**Computed Poisson's ratio, Debye temperature and shear modulus for a set of crystals that contain tellurium**

For 11 crystals that contain tellurium we collect here the Poisson's ratio, Debye temperature and shear modulus, obtained from calculations with MACE-MPA-0 in MACE.

```
crystal,Poisson's ratio,elastic Debye temperature (K),shear modulus (GPa)
Ba2MgTeO6 (Fm-3m),0.2496,436,62.65
Zn3Be3TeSe3S2 (P31m),0.2823,336,33.78
Ge4TeS3 (R3m),0.2879,157,8.09
TaAu3Te2S2 (Cmm2),0.2909,120,9.65
Ga2Cu2Te3S (Pc),0.3037,227,22.33
Zn4Te2SeS (R3m),0.3080,228,20.70
ZnCdHgTe3 (Cm),0.3227,160,14.98
MgZnHg2Te4 (Pmm2),0.3227,160,14.68
KHgTe (C2/m),0.3253,109,6.48
ZnCd2HgTe4 (Pm),0.3307,156,13.96
Zn4TeSeO2 (P-42m),0.3652,251,22.15
```

There is a general tendency for the shear modulus to be higher where the Debye temperature is higher. A counterexample is provided by Ge4TeS3 and TaAu3Te2S2. With a Debye temperature of 157 K, Ge4TeS3 lies above TaAu3Te2S2 at 120 K, but its shear modulus, at 8.09 GPa, is lower than the 9.65 GPa found for TaAu3Te2S2.